The table below gives calculated ionisation energy and band gap for 7 films that contain chlorine, obtained with HSEsol as implemented in VASP 6.6.1. Geometry relaxation was done separately with PBE, and the resulting structures were used as they stood.

```
crystal,crystal structure,film,ionisation energy (eV),band gap (eV)
TiBrCl(100),P4/nmm,11.5 Å,5.88,2.82
Na4MgTe2Cl2(100),I4/mmm,8.8 Å,4.81,1.91
CuCl(10-10),wurtzite,13.2 Å,6.69,2.63
CuAgCl2(11-20),P3m1,7.9 Å,6.69,2.87
BaCl2(110),fluorite,7.7 Å,6.93,5.71
CuBiSCl2(100),Cmcm,8.0 Å,6.36,1.97
Rb2TiCl6(111),Fm-3m,11.8 Å,7.71,3.54
```

In most cases, the entries with a higher ionisation energy are also those with a larger band gap. One counter-example is CuCl(10-10), whose ionisation energy of 6.69 eV is higher than the 5.88 eV of TiBrCl(100). Even so, its band gap is smaller, at 2.63 eV compared with 2.82 eV. Rb2TiCl6(111) has the highest ionisation energy of all entries, at 7.71 eV. At the other end is Na4MgTe2Cl2(100), with 4.81 eV.